# Results for crystals that contain iron: net spin moment per atom, density of states near the Fermi level and degree of spin polarisation near the Fermi level

Quantum ESPRESSO 7.5 was used with LDA to calculate the net spin moment per atom, density of states near the Fermi level and degree of spin polarisation near the Fermi level of 12 crystals that contain iron. The table gives the results. Relaxation of the structures was done first, with PBE. The mean atomic mass is not a calculated result. It follows from the formula.

| crystal | structure | net moment per atom (μB) | DOS within 0.2 eV of the Fermi level (states/eV per atom) | degree of spin polarisation (%) | mean atomic mass (u) |
|---|---|---|---|---|---|
| AlFeAsN | P3m1 | 0.881 | 0.89 | 46.4 | 43 |
| FeNiGe2O6 | R-3 | 0.422 | 1.05 | 18.1 | 36 |
| FeNi3B2 | Fmm2 | 0.318 | 0.82 | 27.8 | 42 |
| FeNiB2 | I-4m2 | 0.225 | 0.66 | 53.2 | 34 |
| FePd | R-3m | 1.613 | 0.94 | 69.0 | 81 |
| Fe3Ir3AsP2 | Pm | 0.679 | 0.57 | 69.3 | 98 |
| MnFeCo2 | P4/mmm | 2.237 | 0.65 | 54.7 | 57 |
| YFeO3 | R3c | 0.611 | 0.64 | 64.8 | 39 |
| FeMoB2 | I4_1md | 0.418 | 0.54 | 31.2 | 43 |
| FeCoB2 | Amm2 | 0.187 | 0.67 | 34.4 | 34 |
| AlFe2B2 | Cmmm | 0.486 | 0.54 | 10.5 | 32 |
| GaFe3 | Fm-3m | 1.534 | 0.93 | 46.1 | 59 |

In net spin moment per atom, MnFeCo2 leads the table with 2.237 μB. FeCoB2 comes last with 0.187 μB. Crystals with a higher mean atomic mass mostly have a larger net spin moment per atom as well. FeNi3B2 is an exception. Its mean atomic mass is higher than that of AlFe2B2, 42 u against 32 u. Yet its net spin moment per atom is smaller, 0.318 μB against 0.486 μB. Fe3Ir3AsP2 and MnFeCo2 form another exception. Fe3Ir3AsP2 has the higher mean atomic mass, 98 u against 57 u. Its net spin moment per atom is nonetheless smaller, 0.679 μB against 2.237 μB. The mean net spin moment per atom is 0.327 μB for the 5 crystals that contain boron. It is 1.140 μB for the remaining ones.